Point defects in crystals that contain indium: change in volume per atom and distance to the site's neighbours

The following table gives calculated values for the change in volume per atom and distance to the site's neighbours of 9 point defects in crystals that contain indium. All values come from LDA calculations performed in CP2K.

```json
[
  {"crystal": "Ga3In2P5", "crystal structure": "Imm2", "defect": "Sn-doped, cell of 30 atoms", "change in volume (%)": 2.29, "mean distance to neighbours (Å)": 2.543},
  {"crystal": "Al2GaIn2Sb5", "crystal structure": "Cm", "defect": "16.7% Hg", "change in volume (%)": -0.40, "mean distance to neighbours (Å)": 2.745},
  {"crystal": "In3As2P", "crystal structure": "I-4m2", "defect": "6.67% Pb, −1.5% biaxial strain in the (001) plane", "change in volume (%)": 1.15, "mean distance to neighbours (Å)": 2.683},
  {"crystal": "In3SbSe4S2", "crystal structure": "Cm", "defect": "25% As", "change in volume (%)": -2.02, "mean distance to neighbours (Å)": 2.668},
  {"crystal": "Al3InSb3As", "crystal structure": "R3m", "defect": "8.33% Se", "change in volume (%)": -0.72, "mean distance to neighbours (Å)": 2.665},
  {"crystal": "InSb", "crystal structure": "wurtzite", "defect": "4.17% Cd", "change in volume (%)": -0.50, "mean distance to neighbours (Å)": 2.758},
  {"crystal": "ZnIn2S4", "crystal structure": "R3m", "defect": "25% Sb", "change in volume (%)": 5.49, "mean distance to neighbours (Å)": 2.843},
  {"crystal": "Al2InPN2", "crystal structure": "P3m1", "defect": "Ge-doped, cell of 24 atoms", "change in volume (%)": 4.90, "mean distance to neighbours (Å)": 2.301},
  {"crystal": "InN", "crystal structure": "zinc blende", "defect": "3.7% Zr", "change in volume (%)": 0.21, "mean distance to neighbours (Å)": 2.067}
]
```

Among the crystals in the table, ZnIn2S4 with 25% Sb has the largest distance to the site's neighbours, at 2.843 Å, while InN with 3.7% Zr has the smallest, at 2.067 Å. The distance to the site's neighbours and the change in volume per atom show no evident connection across these crystals.